# Crystals of space group P3m1 that contain sulfur, minimum direct gaps

I calculated the minimum direct gaps of 15 crystals of space group P3m1 that contain sulfur with PBE in Elk, and the table below lists the results. The crystal structures were relaxed beforehand with PBEsol, not with the method used here. The mean atomic mass is not a result of the calculations. It follows directly from the formula.

| crystal | minimum direct gap (eV) | mean atomic mass (u) |
|---|---|---|
| MgCdS2 | 2.030 | 50 |
| MgZnCdS3 | 1.812 | 50 |
| MgCdSeS | 1.755 | 62 |
| MgZnSeS | 1.753 | 50 |
| Zn3CdS4 | 1.655 | 55 |
| Mg2TeS | 1.566 | 52 |
| ZnPbSeS | 1.554 | 96 |
| CdZnS2 | 1.448 | 60 |
| Zn3PbS4 | 1.301 | 66 |
| Cd4Pb2Se3S3 | 1.159 | 100 |
| Cd2SeS | 0.784 | 84 |
| Zn2Cd4Se3S3 | 0.784 | 76 |
| ZnCdSeS | 0.690 | 72 |
| CdHgS2 | 0.265 | 94 |
| Ge2SnS3 | 0.208 | 60 |

In this set the minimum direct gap is smallest for Ge2SnS3 (0.208 eV) and largest for MgCdS2 (2.030 eV). On the whole, the mean atomic mass is lower where the minimum direct gap is larger.

ZnPbSeS does not fit this: its minimum direct gap is larger than that of Ge2SnS3 (1.554 eV against 0.208 eV), yet its mean atomic mass is higher (96 u against 60 u). Mg2TeS and ZnPbSeS have nearly the same minimum direct gap (1.566 eV and 1.554 eV), but clearly different values of mean atomic mass: 52 u and 96 u. Mean minimum direct gap: 1.783 eV over the 5 crystals that contain magnesium, 0.985 eV over the rest.